Listed below are the calculated band gaps of 12 crystals of space group C2/c. The calculations were done with PBE+D3(BJ) in GPAW 26.7.0. Unlike the other columns, the mean atomic mass does not come from the calculations but simply from the formula.

```
crystal   band gap (eV)  mean atomic mass (u)
ZrI4              1.611                 119.8
TaPtSe4           0.000                 115.3
PtSnSe4           0.000                 104.9
ZrTaSe4           0.000                  98.0
PdBr2             0.480                  88.7
HfCl4             3.767                  64.1
BiAsN2F2          2.169                  58.3
ZnWO4             3.290                  52.2
SnCl4             2.201                  52.1
ZrCl4             3.442                  46.6
SI2O6             1.870                  42.4
TiCl4             2.316                  37.9
```

The series TiCl4 2.316 eV, ZrCl4 3.442 eV, HfCl4 3.767 eV differs in a single element, taken from successive rows of one group, and the band gap grows steadily along it. Looking down the table, one sees that the mean atomic mass mostly runs opposite to the band gap: crystals with a larger band gap usually have a lower mean atomic mass. The trend does not hold for HfCl4 and SI2O6. Although HfCl4 has the larger band gap of the two (3.767 eV against 1.870 eV), its mean atomic mass is higher than that of SI2O6 (64.1 u against 42.4 u). The mean band gap is 0.000 eV for the 3 crystals that contain selenium and 2.350 eV for all other entries.